Using GPAW 26.7.0 with PBEsol+D3(BJ), we computed the density of states near the Fermi level and work function of 9 films that contain copper. The table summarizes the results. Structural relaxation was done separately, with PBE.

<table>
<tr><th>crystal</th><th>crystal structure</th><th>film</th><th>DOS within 0.2 eV of the Fermi level (states/eV per atom)</th><th>work function (eV)</th></tr>
<tr><td>CuO(101)</td><td>P4_2/mmc</td><td>7.7 Å</td><td>0.712</td><td>5.105</td></tr>
<tr><td>CuAgS2(010)</td><td>P2_1/c</td><td>9.3 Å</td><td>0.661</td><td>5.540</td></tr>
<tr><td>AlCu3(100)</td><td>Pmmn</td><td>6.4 Å</td><td>0.419</td><td>4.869</td></tr>
<tr><td>Cu2As(001)</td><td>P4/nmm</td><td>17.8 Å</td><td>0.412</td><td>4.825</td></tr>
<tr><td>Al3Cu2(10-11)</td><td>P-3m1</td><td>8.8 Å</td><td>0.381</td><td>4.226</td></tr>
<tr><td>Li2Zn3Cu(111)</td><td>–</td><td>11 Å, Cu at the surface</td><td>0.381</td><td>4.390</td></tr>
<tr><td>CuAu(11-20)</td><td>WC type</td><td>8.6 Å</td><td>0.339</td><td>4.590</td></tr>
<tr><td>Cu2AgSn(100)</td><td>Ama2</td><td>8.9 Å</td><td>0.276</td><td>4.560</td></tr>
<tr><td>ZnCu(110)</td><td>CsCl type</td><td>18.8 Å</td><td>0.272</td><td>4.704</td></tr>
</table>

In this set, the density of states near the Fermi level is highest for CuO(101) (0.712 states/eV per atom) and lowest for ZnCu(110) (0.272 states/eV per atom). On the whole, entries whose density of states near the Fermi level is higher also show a larger work function. Compare Al3Cu2(10-11) and ZnCu(110): Al3Cu2(10-11) has the higher density of states near the Fermi level, 0.381 states/eV per atom against 0.272 states/eV per atom, yet its work function of 4.226 eV is smaller than the 4.704 eV found for ZnCu(110).